Below are the effective hole mass and volume per atom of 11 crystals of three elements. They were calculated with GPAW 26.7.0, using PW91.

| crystal | hole mass (mₑ) | volume per atom (Å³) |
|---|---|---|
| Ga4As3P (Pc) | 0.1 | 23.2 |
| Ga4As3P (P3m1) | 0.1 | 23.2 |
| ZnCdTe2 (P-4m2) | 0.2 | 32.4 |
| AlIn2P3 (I-4m2) | 0.2 | 24.3 |
| GaBP2 (P3m1) | 0.3 | 16.3 |
| Mg6AsP3 (R-3m) | 0.5 | 22.3 |
| LiPSe2 (Cc) | 0.5 | 21.9 |
| HfSiO4 (Cmmm) | 1.7 | 10.5 |
| HfGeO4 (Cmmm) | 1.8 | 11.3 |
| GaInO3 (R-3) | 1.8 | 11.6 |
| LiCuCl2 (R-3m) | 2.0 | 17.1 |

The mean effective hole mass was 1.8 mₑ for the 3 crystals that contain oxygen, and 0.5 mₑ for the rest. A larger volume per atom generally went together with a smaller effective hole mass. LiCuCl2 was an exception when compared with HfSiO4. Its volume per atom was larger, 17.1 Å³ against 10.5 Å³, and yet its effective hole mass was larger, 2.0 mₑ against 1.7 mₑ.